9 crystals that contain tin are listed below with their electronic permittivity, static permittivity and formation energy. All values were calculated with r2SCAN in the unnamed code.

```
crystal     structure  electronic relative permittivity  static relative permittivity  formation energy (eV/atom)
Mg2GeSnP4         I-4                             8.272                         10.69                     -0.4042
Ge3SnSe2S6         P1                             5.540                          8.49                     -0.3984
NaSnP          P6_3mc                             8.976                         13.58                     -0.3951
SrSnO3           R-3c                             3.964                         20.60                     -2.4795
SiGeSn2O8       I-4m2                             3.823                         14.12                     -1.9905
Si7SnC8          P3m1                             6.948                         10.37                     -0.1385
BaSnS2         P2_1/c                             6.279                         14.83                     -1.5270
Hf3SnO8            P2                             4.316                         18.61                     -3.2854
Sr2SnO4          Cmce                             3.637                         17.84                     -2.6441
```

Of all entries, Si7SnC8 shows the highest formation energy (-0.1385 eV/atom) and Hf3SnO8 the lowest formation energy (-3.2854 eV/atom). A higher static permittivity mostly goes with a lower formation energy in this table. NaSnP runs against this: its static permittivity is higher than that of Mg2GeSnP4 (13.58 against 10.69), yet its formation energy is higher (-0.3951 eV/atom against -0.4042 eV/atom).